Below are 13 crystals that contain aluminium. Their formation energies were computed at the RPA@r2SCAN level with VASP. The geometries used here come from an earlier relaxation with r2SCAN. The calculations do not produce the mean atomic mass. That value is fixed by the composition of each crystal.

| crystal | structure | mean atomic mass (u) | formation energy (eV/atom) |
|---|---|---|---|
| AlCuPd2 | Heusler | 75.84 | -0.652 |
| Al2SbAs | P-3m1 | 62.66 | -0.188 |
| Al3Pd2 | P-3m1 | 58.76 | -0.807 |
| Al2Ru | P4/mmm | 51.68 | -0.502 |
| LiAlSe2 | R3m | 47.97 | -1.189 |
| AlPSe2S2 | C2 | 46.67 | -0.644 |
| Sc2AlGaN4 | P3m1 | 30.33 | -1.358 |
| AlP | zinc blende | 28.98 | -0.817 |
| MgAlGaO4 | Imma | 26.43 | -2.890 |
| GaAl3N4 | R-3m | 25.84 | -1.119 |
| Al3GaO6 | R3 | 24.67 | -3.080 |
| ScAl2N3 | Immm | 23.49 | -1.563 |
| Al2O3 | C2/m | 20.39 | -3.385 |

The highest formation energy in the table belongs to Al2SbAs, at -0.188 eV/atom. The lowest belongs to Al2O3, at -3.385 eV/atom. A tendency appears when we sort by the formation energy. As the formation energy becomes higher, the mean atomic mass mostly becomes higher. An example against the trend is Al2Ru compared with AlCuPd2. With -0.502 eV/atom against -0.652 eV/atom, Al2Ru has the higher formation energy. Its mean atomic mass, however, is lower: 51.68 u against 75.84 u. Split the table into two groups. The 3 crystals that contain oxygen have a mean formation energy of -3.118 eV/atom. The others have a mean of -0.884 eV/atom. Two crystals can match in the formation energy and still differ in the mean atomic mass. For AlCuPd2 and AlPSe2S2 the formation energies are -0.652 eV/atom and -0.644 eV/atom. The mean atomic masses are 75.84 u and 46.67 u.

The calculations describe the crystals, but not whether they can be made. Some of these crystals have never existed outside of calculations.